Listed below are 10 crystals that contain arsenic with their formation energy, volume per atom and band gap, all calculated with PBE+D3 in SIESTA 5.4.2.

| crystal | structure | formation energy (eV/atom) | volume per atom (Å³) | band gap (eV) |
|---|---|---|---|---|
| As2O5 | Fdd2 | -0.7301 | 15.2 | 1.8 |
| Al3InAs4 | P-43m | -0.4370 | 24.8 | 1.3 |
| Al5SbAs4 | Cm | -0.4179 | 24.6 | 1.2 |
| K4ZnAs2 | R-3m | -0.4887 | 36.3 | 0.8 |
| Al2BAsP2 | I-4m2 | -0.2945 | 18.3 | 0.7 |
| AlGa4As5 | I-4 | -0.3983 | 23.6 | 0.7 |
| Al2GaIn2As5 | Cm | -0.3742 | 25.7 | 0.5 |
| SnPbAs2 | R3m | 0.0278 | 34.9 | 0.0 |
| In6Sb2As3P | P31m | -0.1984 | 30.9 | 0.0 |
| Ga4Sb2AsP | Pm | -0.2512 | 25.9 | 0.0 |

In general, a larger band gap goes with a lower formation energy in this table. For Al3InAs4 (band gap 1.3 eV, formation energy -0.4370 eV/atom) and K4ZnAs2 (band gap 0.8 eV, formation energy -0.4887 eV/atom), the tendency fails: the larger band gap belongs to Al3InAs4, yet its formation energy is higher. Of the entries, 3 contain phosphorus. Their mean band gap is 0.2 eV, against 0.9 eV for the remainder. Measured band gaps are usually larger than those calculated with PBE+D3.